Computed minimum direct gaps of crystals that contain cadmium

For 11 crystals that contain cadmium, the table gives the minimum direct gaps, as calculated with AM05 in SIESTA. Structures: relaxed with r2SCAN before these calculations. No calculation is needed for the mean atomic mass, which follows from the formula.

| crystal | structure | minimum direct gap (eV) | mean atomic mass (u) |
|---|---|---|---|
| Ba2CdGe2O7 | P-42_1m | 3.139 | 54 |
| ZnAl3GaCdO8 | R3m | 2.954 | 33 |
| Sc3ZnGaCdO8 | R3m | 2.729 | 36 |
| ZnGaIn3CdO8 | R3m | 1.283 | 51 |
| Cd5SeS4 | Cm | 1.060 | 77 |
| Al2Cd3SnO8 | Cm | 1.004 | 46 |
| CdPbTeS | R3m | 0.940 | 120 |
| Zn2Cd3Se2S3 | R3m | 0.893 | 72 |
| Cd5SeS4 | R3m | 0.877 | 77 |
| ZnCd5Se3S3 | P3m1 | 0.840 | 80 |
| CdPt3O6 | Cmmm | 0.182 | 79 |

Crystals with a larger minimum direct gap mostly have a lower mean atomic mass. Counterexample: Ba2CdGe2O7 and Sc3ZnGaCdO8. Minimum direct gap: 3.139 eV and 2.729 eV. Mean atomic mass: 54 u and 36 u. So Ba2CdGe2O7 has the larger minimum direct gap and yet the higher mean atomic mass. Range of the minimum direct gap: from 0.182 eV for CdPt3O6 to 3.139 eV for Ba2CdGe2O7. The 3 crystals that contain gallium have a mean minimum direct gap of 2.322 eV, the others one of 1.117 eV.